### Computed transverse speed of sound and mean nearest-neighbour distance for crystals that contain indium

For 13 crystals that contain indium, the transverse speed of sound and mean nearest-neighbour distance given below were calculated at the LDA level using SIESTA 5.4.2.

```json
[
  {"crystal": "InAs (wurtzite)", "transverse speed of sound (km/s)": 2.20, "mean nearest-neighbour distance (Å)": 2.62},
  {"crystal": "LiIn2Rh (Heusler)", "transverse speed of sound (km/s)": 2.24, "mean nearest-neighbour distance (Å)": 2.76},
  {"crystal": "YIn3N4 (Pm-3m)", "transverse speed of sound (km/s)": 3.74, "mean nearest-neighbour distance (Å)": 2.34},
  {"crystal": "GaInAg2Te4 (I-4)", "transverse speed of sound (km/s)": 1.65, "mean nearest-neighbour distance (Å)": 2.67},
  {"crystal": "AlIn2Sb2P (I-4m2)", "transverse speed of sound (km/s)": 2.37, "mean nearest-neighbour distance (Å)": 2.62},
  {"crystal": "Li2InPb (Heusler)", "transverse speed of sound (km/s)": 1.70, "mean nearest-neighbour distance (Å)": 2.93},
  {"crystal": "In2Cd (antifluorite)", "transverse speed of sound (km/s)": 0.86, "mean nearest-neighbour distance (Å)": 2.92},
  {"crystal": "In2BiAs (P-4m2)", "transverse speed of sound (km/s)": 1.68, "mean nearest-neighbour distance (Å)": 2.72},
  {"crystal": "InAs (zinc blende)", "transverse speed of sound (km/s)": 2.21, "mean nearest-neighbour distance (Å)": 2.62},
  {"crystal": "In4Pt (Im-3m)", "transverse speed of sound (km/s)": 1.82, "mean nearest-neighbour distance (Å)": 2.70},
  {"crystal": "ScInN2 (P4/mmm)", "transverse speed of sound (km/s)": 4.32, "mean nearest-neighbour distance (Å)": 2.26},
  {"crystal": "In2AsP (P-4m2)", "transverse speed of sound (km/s)": 2.41, "mean nearest-neighbour distance (Å)": 2.57},
  {"crystal": "In3AsN2 (I-4m2)", "transverse speed of sound (km/s)": 2.11, "mean nearest-neighbour distance (Å)": 2.26}
]
```

Crystals with a larger mean nearest-neighbour distance tend to have a lower transverse speed of sound. The tendency does not hold for AlIn2Sb2P and In3AsN2. Although AlIn2Sb2P has a larger mean nearest-neighbour distance (2.62 Å, against 2.26 Å for In3AsN2), its transverse speed of sound of 2.37 km/s is higher than the 2.11 km/s of In3AsN2. A further exception concerns LiIn2Rh and GaInAg2Te4. LiIn2Rh has the larger mean nearest-neighbour distance (2.76 Å against 2.67 Å), yet its transverse speed of sound (2.24 km/s) is higher than that of GaInAg2Te4 (1.65 km/s).